Density and mean nearest-neighbour distance for a set of crystals that contain boron

The table lists the density and mean nearest-neighbour distance of 13 crystals that contain boron, all calculated with r2SCAN in the unnamed plane-wave code.

```
crystal      structure  density (g/cm³)  mean nearest-neighbour distance (Å)
Hf4In2BO         P-3m1           11.236                                2.491
Hf3Nb3B4          Amm2           10.499                                2.253
TaNb3B4          Pm-3m            8.567                                2.301
Nb3BC           Pmc2_1            8.181                                2.177
Nb5B6             Cmmm            7.396                                2.099
MnB           I4_1/amd            6.505                                1.993
Ga4B2Sb3As3       P3m1            5.432                                2.388
InB3N4            P3m1            5.301                                1.597
In2B3As2P3         R3m            4.789                                2.117
Sc2BN3          P4/mmm            3.806                                1.868
BN            wurtzite            3.495                                1.561
ScBS3             R-3c            2.624                                1.972
SiB6             Pm-3m            2.192                                1.852
```

No crystal in the table had a mean nearest-neighbour distance above that of Hf4In2BO, which was 2.491 Å, or below that of BN, which was 1.561 Å. Crystals with a higher density mostly had a larger mean nearest-neighbour distance as well. Nb3BC and Ga4B2Sb3As3 went against this. With a density of 8.181 g/cm³, Nb3BC exceeded Ga4B2Sb3As3, at 5.432 g/cm³, yet the mean nearest-neighbour distance of Nb3BC was 2.177 Å and thus smaller than the 2.388 Å of Ga4B2Sb3As3.